We calculated the mean nearest-neighbour distance and maximum zone-centre phonon frequency without LO shift of 15 crystals of four elements. The method was SevenNet-0, and the program was SevenNet. The results fill the table below.

| crystal | structure | mean nearest-neighbour distance (Å) | max. phonon at Γ, no LO shift (cm⁻¹) |
|---|---|---|---|
| CaHgC2O6 | R-3 | 1.5193 | 1362 |
| ZnCdHg2Te4 | Pmm2 | 2.7780 | 154 |
| MgZn2SnO4 | P-42m | 2.0625 | 440 |
| SrNbAl2O6 | I-42m | 1.9969 | 733 |
| Sr6TeCN2 | P4/mmm | 2.7475 | 404 |
| Ca2LaSiP | P4mm | 2.8901 | 300 |
| SrSc2ZrO6 | P4/mmm | 2.1490 | 795 |
| Ba4TlCdSn2 | R-3m | 3.6941 | 59 |
| Mg3ZnSi2O8 | R-3m | 1.7992 | 804 |
| Zn2Hg2Te3Se | Pm | 2.6471 | 162 |
| CaMnFeP2 | I-4m2 | 2.3937 | 369 |
| Li2Ta2PbO7 | I4/mmm | 2.0585 | 765 |
| LiCuAgSe2 | C2/m | 2.5713 | 422 |
| Cs2LiLaCl6 | Fm-3m | 2.8969 | 253 |
| GaInSbAs | Pmm2 | 2.6216 | 197 |

Ba4TlCdSn2 has the largest mean nearest-neighbour distance in the table, at 3.6941 Å. CaHgC2O6 has the smallest, at 1.5193 Å. Sort the crystals by maximum zone-centre phonon frequency without LO shift, and the mean nearest-neighbour distance mostly falls as you go. Not every crystal fits. Ca2LaSiP has a higher maximum zone-centre phonon frequency without LO shift than Zn2Hg2Te3Se, 300 cm⁻¹ against 162 cm⁻¹. Yet its mean nearest-neighbour distance is larger, 2.8901 Å against 2.6471 Å.